### Computed effective hole mass and minimum direct gap of selected single layers

Listed here are 6 single layers together with their effective hole mass and minimum direct gap, each obtained from an rSCAN calculation in GPAW. Structural relaxation had been done earlier, with r2SCAN.

```json
[
  {"crystal": "Hf3TeSeS4", "hole mass (mₑ)": 0.263, "minimum direct gap (eV)": 1.70},
  {"crystal": "Zr3TeSeS4", "hole mass (mₑ)": 0.270, "minimum direct gap (eV)": 1.50},
  {"crystal": "TiSn3S8", "hole mass (mₑ)": 0.345, "minimum direct gap (eV)": 1.25},
  {"crystal": "HfSn3S8", "hole mass (mₑ)": 0.379, "minimum direct gap (eV)": 1.62},
  {"crystal": "Ge3TeSeS4", "hole mass (mₑ)": 0.402, "minimum direct gap (eV)": 0.79},
  {"crystal": "InI3", "hole mass (mₑ)": 0.661, "minimum direct gap (eV)": 2.29}
]
```

The minimum direct gap ranges from 0.79 eV for Ge3TeSeS4 to 2.29 eV for InI3. In this table, the effective hole mass and the minimum direct gap show no clear relation to each other.